We calculate mean nearest-neighbour distance, electron affinity, ionisation energy and band gap for 10 films that contain antimony with r2SCAN, using VASP 6.6.1, and list them below.

```
crystal,crystal structure,film,mean nearest-neighbour distance (Å),electron affinity (eV),ionisation energy (eV),band gap (eV)
Na3Sb(110),Fm-3m,8.0 Å,3.08,3.251,3.632,0.38
SrCuSb(11-20),P6_3/mmc,6.7 Å,2.75,3.302,3.926,0.62
CdSb(010),Pbca,4.1 Å,2.78,3.520,4.647,1.13
GaSb(110),zinc blende,10.8 Å,2.64,4.005,4.699,0.69
InSb(110),zinc blende,9.2 Å,2.83,3.800,4.785,0.99
AlGa4Sb5(100),Imm2,6.6 Å,2.65,4.612,4.870,0.26
Al2InSb3(100),Imm2,6.7 Å,2.69,4.663,5.045,0.38
Ga2SbP(11-20),P3m1,8.1 Å,2.41,3.858,5.155,1.30
Ga2SbAs(11-20),P3m1,8.3 Å,2.48,3.833,5.156,1.32
Al4SbAs3(010),Cm,8.2 Å,2.46,4.130,5.488,1.36
```

Sorting by ionisation energy roughly sorts by electron affinity too: the higher the ionisation energy, the larger the electron affinity, on the whole. Exceptions exist, among them Ga2SbAs(11-20) and AlGa4Sb5(100). The ionisation energy of Ga2SbAs(11-20) is higher (5.156 eV versus 4.870 eV), while its electron affinity is smaller (3.833 eV versus 4.612 eV).

Compare also Al4SbAs3(010) with Al2InSb3(100): the higher ionisation energy belongs to Al4SbAs3(010) at 5.488 eV, against 5.045 eV for Al2InSb3(100), yet Al4SbAs3(010) has the smaller electron affinity, 4.130 eV against 4.663 eV. Averaged over the 3 crystals that contain aluminium, the electron affinity is 4.468 eV. The others average 3.653 eV.